Here are 15 crystals that contain scandium. The columns show net spin moment per atom and formation energy. These are calculated values. The method is PBE, and the program is VASP.

| crystal | structure | net moment per atom (μB) | formation energy (eV/atom) |
|---|---|---|---|
| Sc5Co2C7 | Cmmm | 0.00 | −0.323 |
| ScMnCr | Amm2 | 0.00 | −0.012 |
| Sc2Zr2Ni4Si7 | I4/mmm | 0.00 | −0.771 |
| Sc6Zn8Al8Ni7 | Fm-3m | 0.00 | −0.504 |
| Sc2CoGe2 | C2/m | 0.00 | −0.754 |
| ScNiSi | Pnma | 0.00 | −0.888 |
| Sc2Co5B4 | Pbam | 0.00 | −0.446 |
| Sc4Fe4Ge7 | I4/mmm | 0.17 | −0.562 |
| ScTaFeCo | P4mm | 0.27 | −0.255 |
| ScHfCo2 | Heusler | 0.28 | −0.406 |
| ScCoNi2 | R-3m | 0.40 | −0.277 |
| GdSc2InO6 | P-3m1 | 0.70 | −2.884 |
| Sc2Fe2Sn | P4/mbm | 0.72 | −0.255 |
| YScMn2O6 | P-3m1 | 0.80 | −2.620 |
| ScMn6GaGe5 | P-6m2 | 0.86 | −0.295 |

Sort the crystals by net spin moment per atom. The formation energy then shows no clear order. The top value of the formation energy belongs to ScMnCr: −0.012 eV/atom. The bottom value belongs to GdSc2InO6: −2.884 eV/atom.